**Table of gap between filled and empty levels, maximum shift of a host atom and outward shift of the neighbours for point defects in crystals that contain selenium**

Please find below the gap between filled and empty levels, maximum shift of a host atom and outward shift of the neighbours of 16 point defects in crystals that contain selenium, which I calculated with PBEsol in VASP.

| crystal | crystal structure | defect | gap between filled and empty levels (eV) | max. shift of a host atom (Å) | mean outward shift of neighbours (Å) |
|---|---|---|---|---|---|
| Zr2Sn2Se3S5 | Cm | S vacancy (site 3 of 3), cell of 23 atoms | 0.0 | 0.53 | 0.249 |
| Zn3CdSeS3 | P3m1 | Se-on-S antisite (next to 3 Cd and 1 Zn), +3% biaxial strain in the (0001) plane, cell of 32 atoms | 1.2 | 0.09 | 0.080 |
| RuSe2 | Pa-3 | Ru vacancy, cell of 23 atoms | 0.0 | 0.04 | 0.025 |
| Pb3SeS2 | P-3m1 | Se vacancy, cell of 23 atoms | 0.0 | 0.12 | −0.076 |
| Zn3Se2S | P3m1 | S-on-Se antisite (site 1 of 2), cell of 24 atoms | 1.3 | 0.11 | −0.082 |
| Cd2SeS | P-4m2 | S-on-Se antisite (site 1 of 2), cell of 24 atoms | 0.7 | 0.09 | −0.084 |
| MgCdSeS | Pmm2 | S-on-Se antisite (site 1 of 3), cell of 24 atoms | 1.6 | 0.09 | −0.090 |
| Bi3SbSe6 | – | Se vacancy (site 3 of 6), sheet, cell of 19 atoms | 0.2 | 0.26 | −0.124 |
| Cd2TeSe | R3m | Se-on-Te antisite, cell of 28 atoms | 0.2 | 0.13 | −0.131 |
| GaCuSe2 | I-42d | Ga vacancy, cell of 31 atoms | 0.0 | 0.17 | −0.163 |
| KFeSe2 | C2/c | Fe vacancy, cell of 31 atoms | 0.1 | 0.70 | −0.169 |
| Cd4Hg2Se3S3 | Cm | Se vacancy (next to 3 Cd and 1 Hg), cell of 23 atoms | 0.9 | 1.83 | −0.220 |
| Cd2HgTe2Se | P3m1 | Te vacancy (next to 3 Cd and 1 Hg), cell of 23 atoms | 0.3 | 2.23 | −0.317 |
| Cd5Te2SeS2 | R3m | Te vacancy (site 1 of 2), cell of 29 atoms | 0.2 | 0.69 | −0.414 |
| ZnCd4Te4Se | R3m | Te vacancy (site 4 of 4), cell of 29 atoms | 0.5 | 0.86 | −0.449 |
| Cd3Te2Se | P3m1 | Te vacancy (site 1 of 4), cell of 35 atoms | 0.4 | 0.89 | −0.462 |

There is a general tendency for the outward shift of the neighbours to be smaller where the maximum shift of a host atom is larger. For the S vacancy in Zr2Sn2Se3S5 and the S-on-Se antisite in MgCdSeS the tendency is reversed. The maximum shift of a host atom is 0.53 Å for the S vacancy in Zr2Sn2Se3S5 and 0.09 Å for the S-on-Se antisite in MgCdSeS, while the outward shift of the neighbours is 0.249 Å and −0.090 Å, so that the outward shift of the neighbours of the S vacancy in Zr2Sn2Se3S5 is larger despite its larger maximum shift of a host atom. Taking separately the 5 crystals that contain tellurium, I find a mean maximum shift of a host atom of 0.96 Å, compared with 0.37 Å for the other crystals.